## Results for crystals of two elements: Drude plasma energy, elastic constant C44 and entropy at 298 K

The following 12 crystals of two elements were calculated with PBEsol in Quantum ESPRESSO, and the table gives their Drude plasma energy, elastic constant C44 and entropy at 298 K.

| crystal | Drude plasma energy (eV) | C44 (GPa) | entropy at 298 K (J/(K·mol of atoms)) |
|---|---|---|---|
| PdTe (NiAs type) | 6.0 | 22.8 | 43 |
| LaHg2 (P6/mmm) | 5.1 | 25.3 | 53 |
| LaHg (CsCl type) | 4.9 | 27.6 | 57 |
| YHg (CsCl type) | 4.5 | 39.2 | 51 |
| TaMo (CsCl type) | 8.2 | 71.8 | 32 |
| NiSi2 (fluorite) | 5.5 | 75.3 | 22 |
| ScAl (CsCl type) | 3.5 | 95.5 | 27 |
| IrRu (WC type) | 8.2 | 131.8 | 31 |
| ScPt3 (Cu3Au type) | 4.9 | 135.4 | 35 |
| YB2 (P6/mmm) | 5.3 | 172.1 | 15 |
| NbRh3 (Cu3Au type) | 5.7 | 202.6 | 30 |
| NbN (WC type) | 1.7 | 234.1 | 14 |

- Crystals with a higher entropy at 298 K tend to have a lower elastic constant C44, though not in every case.
- A counterexample is ScPt3 against NiSi2: its entropy at 298 K is higher (35 J/(K·mol of atoms) against 22 J/(K·mol of atoms)), but its elastic constant C44 of 135.4 GPa is higher than the 75.3 GPa of NiSi2.
- A further exception is LaHg. Its entropy at 298 K is higher than that of PdTe (57 J/(K·mol of atoms) against 43 J/(K·mol of atoms)), yet its elastic constant C44 is higher (27.6 GPa against 22.8 GPa).
- The highest entropy at 298 K in the table belongs to LaHg (57 J/(K·mol of atoms)), the lowest to NbN (14 J/(K·mol of atoms)).